The rows hold 17 films that contain silicon. Their mean nearest-neighbour distance and surface energy are calculated values, obtained with PET-OMat-S in UPET.

| crystal | crystal structure | film | mean nearest-neighbour distance (Å) | surface energy (J/m²) |
|---|---|---|---|---|
| VFeSi2(001) | P2_1 | 9.1 Å | 2.33 | 2.5 |
| Zr3Ru2WSi3(010) | Amm2 | 17.8 Å | 2.58 | 2.3 |
| TiSi2(100) | Fddd | 6.0 Å | 2.50 | 2.0 |
| HfNi2Si2(100) | I4/mmm | 3.8 Å | 2.34 | 2.0 |
| W2MoSi5Ge(010) | Cm | 6.9 Å | 2.57 | 1.9 |
| NiSi(001) | Pmmn | 9.4 Å | 2.36 | 1.9 |
| WMoSi3Ge(010) | Amm2 | 9.1 Å | 2.56 | 1.8 |
| CaCo2Si2(100) | I4/mmm | 11.5 Å | 2.40 | 1.7 |
| ZrNiSi2(100) | Pmn2_1 | 3.9 Å | 2.41 | 1.4 |
| CoNi2Si6(11-20) | P-3m1 | 5.7 Å | 2.31 | 1.4 |
| PdPtSi2(010) | P2_1/m | 5.3 Å | 2.41 | 1.3 |
| Si7C(010) | Cm | 7.3 Å | 2.10 | 1.2 |
| PdPtSiGe(100) | Pmn2_1 | 5.3 Å | 2.44 | 1.1 |
| Ni2SiGe(001) | P2_1 | 9.1 Å | 2.31 | 0.7 |
| SiGeO4(010) | Cmmm | 6.1 Å | 1.79 | 0.7 |
| CoPtSiGe(100) | P2_1 | 14.4 Å | 2.37 | 0.7 |
| Sr2ZnPdSi6(010) | Cm | 8.8 Å | 2.60 | 0.6 |

The highest surface energy belongs to VFeSi2(001) (2.5 J/m²), and the lowest surface energy to Sr2ZnPdSi6(010) (0.6 J/m²). In this table the mean nearest-neighbour distance neither rises nor falls with the surface energy in any clear way. Averaged over the 3 crystals that contain tungsten, the surface energy is 2.0 J/m². Over all other crystals it is 1.4 J/m².